**Computed values of Fermi velocity and density of states near the Fermi level for crystals with the Heusler structure**

The following table contains Fermi velocity and density of states near the Fermi level for 11 crystals with the Heusler structure. The values were calculated with SIESTA at the PBEsol level. All crystal structures had first been relaxed with PBE before the values were calculated. The mean atomic mass given in the table is derived from the formula, not from the calculations.

| crystal | mean Fermi velocity (×10⁵ m/s) | DOS within 0.2 eV of the Fermi level (states/eV per atom) | mean atomic mass (u) |
|---|---|---|---|
| LuInAu2 | 9.043 | 0.415 | 170.9 |
| TiRe2Mo | 4.117 | 0.398 | 129.1 |
| Ni2RuSn | 1.518 | 1.385 | 84.3 |
| GaNi2Ru | 1.562 | 1.486 | 72.0 |
| MnInNi2 | 4.629 | 0.695 | 71.8 |
| ScInNi2 | 4.863 | 0.633 | 69.3 |
| MgInNi2 | 5.614 | 0.619 | 64.1 |
| Ni2RuSi | 1.689 | 1.235 | 61.6 |
| NbMn2Al | 2.279 | 0.770 | 57.4 |
| CrCo2Si | 1.894 | 0.569 | 49.5 |
| LiAl2Ni | 9.222 | 0.253 | 29.9 |

Where the Fermi velocity is higher, the density of states near the Fermi level is, as a rule, lower. This tendency is not followed by MnInNi2 and CrCo2Si. Although MnInNi2 has the higher Fermi velocity (4.629 ×10⁵ m/s against 1.894 ×10⁵ m/s), its density of states near the Fermi level is higher (0.695 states/eV per atom against 0.569 states/eV per atom). For the 3 crystals that contain ruthenium, the Fermi velocity averages 1.590 ×10⁵ m/s, whereas the remaining crystals average 5.208 ×10⁵ m/s.